# A survey of surface energy, mean nearest-neighbour distance, work function and density of states near the Fermi level in films with (001) faces that contain carbon

All entries in the table below, the surface energy, mean nearest-neighbour distance, work function and density of states near the Fermi level of 13 films with (001) faces that contain carbon, are results of calculations with PBEsol performed in GPAW.

```
crystal	crystal structure	film	surface energy (J/m²)	mean nearest-neighbour distance (Å)	work function (eV)	DOS within 0.2 eV of the Fermi level (states/eV per atom)
WMoC(001)	P2_1/c	12.1 Å	3.5	2.07	4.29	0.6
Zn2C(001)	P4_2/mnm	4.9 Å	1.7	1.92	4.53	0.6
Mo2C(001)	Pbcn	7.8 Å	3.6	2.06	3.73	0.8
ZrHf2C3(001)	Immm	4.9 Å	4.0	2.26	3.72	0.5
Hf2TaC3(001)	Immm	14.5 Å	3.7	2.22	3.38	0.3
TaC(001)	rock salt	6.7 Å	1.8	2.15	3.60	0.3
Ta2NbC3(001)	Immm	9.4 Å	3.7	2.16	4.12	0.4
WC(001)	Cmcm	7.4 Å	3.7	2.04	4.61	0.6
Ti2C(001)	Fd-3m	6.4 Å	2.2	2.07	3.88	0.8
HfTa2C3(001)	Cmcm	4.5 Å	2.0	2.16	3.19	0.3
Co2C(001)	Pnnm	7.1 Å	3.0	1.85	5.09	1.1
HfC(001)	rock salt	9.3 Å	2.0	2.26	4.09	0.2
TiC(001)	rock salt	12.9 Å	1.9	2.11	4.60	0.1
```

On the whole, the work function is smaller in crystals whose mean nearest-neighbour distance is larger, although not in every case. A counterexample is provided by HfC(001) and TaC(001). With a mean nearest-neighbour distance of 2.26 Å, HfC(001) lies above TaC(001) at 2.15 Å, but its work function, at 4.09 eV, is larger than the 3.60 eV found for TaC(001). Likewise, ZrHf2C3(001) and HfTa2C3(001) do not follow the general pattern: the mean nearest-neighbour distance is larger for ZrHf2C3(001) (2.26 Å) than for HfTa2C3(001) (2.16 Å), while the work function is larger for ZrHf2C3(001) (3.72 eV) than for HfTa2C3(001) (3.19 eV).